Crystals of space group P4mm: minimum optical phonon frequency, volume per atom and density

Listed below are 10 crystals of space group P4mm together with their minimum optical phonon frequency, volume per atom and density, each obtained from a MACE-MPA-0+D3(BJ) calculation in MACE.

| crystal | min. optical phonon at Γ (cm⁻¹) | volume per atom (Å³) | density (g/cm³) |
|---|---|---|---|
| ScAl2InN4 | -143 | 10.378 | 5.40 |
| NaZr2BiO6 | -39 | 14.752 | 5.75 |
| MgHfO3 | 123 | 13.876 | 6.00 |
| SrTi2PbO6 | -88 | 12.348 | 6.54 |
| CaTi3Pb2O9 | 34 | 12.398 | 6.63 |
| PrBiTe2Cl2 | -31 | 27.768 | 6.74 |
| LiBiO2 | 207 | 14.370 | 7.16 |
| TlSbO2 | 77 | 19.742 | 7.53 |
| ZnPb3O4 | 24 | 18.372 | 8.48 |
| CdPb3O4 | 25 | 19.225 | 8.62 |

There is a general tendency for the density to be higher where the volume per atom is larger, although the pattern is not strict. One departure from the trend involves NaZr2BiO6 and CaTi3Pb2O9. The volume per atom is 14.752 Å³ for NaZr2BiO6 and 12.398 Å³ for CaTi3Pb2O9, whereas the density is 5.75 g/cm³ and 6.63 g/cm³ respectively, so the density of NaZr2BiO6 is lower despite its larger volume per atom. Another exception is found in PrBiTe2Cl2 and ZnPb3O4. Although PrBiTe2Cl2 has the larger volume per atom, at 27.768 Å³ compared with 18.372 Å³, its density is lower, being 6.74 g/cm³ against 8.48 g/cm³ for ZnPb3O4. Density equals mean atomic mass over volume per atom. When these are given in u and Å³ respectively, the result is multiplied by 1.6605 to express it in g/cm³. In terms of density, CdPb3O4 (8.62 g/cm³) and ScAl2InN4 (5.40 g/cm³) mark the two ends of the range. If the table is divided according to whether the crystals contain lead, the 4 that do have a mean density of 7.57 g/cm³ and the rest 6.43 g/cm³.

Negative frequencies in the table denote imaginary modes. Where one appears, the structure is not stable in the form given. Calculations of this kind do not show whether all of these crystals can be made, and some exist only on paper.